Shear modulus, elastic constant C11 and elastic constant C13 of crystals that contain aluminium

Listed here are 15 crystals that contain aluminium with their shear modulus, elastic constant C11 and elastic constant C13, as calculated with MACE-MPA-0 in MACE.

```
crystal	structure	shear modulus (GPa)	C11 (GPa)	C13 (GPa)
AlBN2	P3m1	127	402	86
Al3FeCo4	P4/mmm	107	279	128
La3Al2CoO9	P4/mmm	100	287	117
HfTa8AlC6	P-6m2	94	448	173
Nb3AlCuMo3	R3	86	296	141
NbAl10W	P312	79	238	86
AlGa3In4N8	P-4	63	185	110
AlGaAg2O4	R-3m	61	241	67
AlCu	NiAs type	53	175	85
CrAl5	P6_322	51	153	47
Al2Ga2Fe7	P-6m2	50	236	48
Al3Ga2As3P2	R3m	38	142	46
Al3Ga3As4N2	P3m1	27	98	58
Al3GaIn3As7	R3m	25	103	35
AlCu2AgTe4	I-42m	11	56	40
```

The highest elastic constant C13 in the table belongs to HfTa8AlC6 (173 GPa), the lowest to Al3GaIn3As7 (35 GPa). A higher elastic constant C13 mostly goes with a higher shear modulus in this table. Compare Nb3AlCuMo3 and AlBN2. Although the elastic constant C13 of Nb3AlCuMo3 (141 GPa) is higher than that of AlBN2 (86 GPa), the shear modulus of Nb3AlCuMo3 (86 GPa) is lower than that of AlBN2 (127 GPa). A mean elastic constant C13 of 46 GPa for the 3 crystals that contain arsenic stands against a mean of 94 GPa for all others.